## Calculated values: mean nearest-neighbour distance and surface energy of films that contain iron

Each of the 9 films that contain iron below is given with its mean nearest-neighbour distance and surface energy. These were calculated with PET-OMat-S in UPET.

```
crystal        crystal structure    film  mean nearest-neighbour distance (Å)  surface energy (J/m²)
MnFe2(0001)                P-3m1   9.5 Å                               2.3213                   2.76
Fe2SiGe(100)                P2_1  13.7 Å                               2.3336                   1.52
Fe3NiSi2(010)               Amm2   3.9 Å                               2.3569                   1.50
FeCo2Ni2(110)             I4/mmm   7.0 Å                               2.4212                   2.49
MnFeNi2(110)                Pmmm   8.3 Å                               2.4222                   1.90
FeNi4(100)                  C2/m   7.1 Å                               2.4302                   2.43
Fe5Ni4Pt(110)             P4/mmm   3.6 Å                               2.4606                   2.31
FeCo5(001)                  P2/m  18.1 Å                               2.4639                   2.10
FePd(11-20)                 R-3m   4.0 Å                               2.5326                   1.73
```

The surface energy is highest for MnFe2(0001) (2.76 J/m²) and lowest for Fe3NiSi2(010) (1.50 J/m²). The mean nearest-neighbour distance and the surface energy show no clear relation here.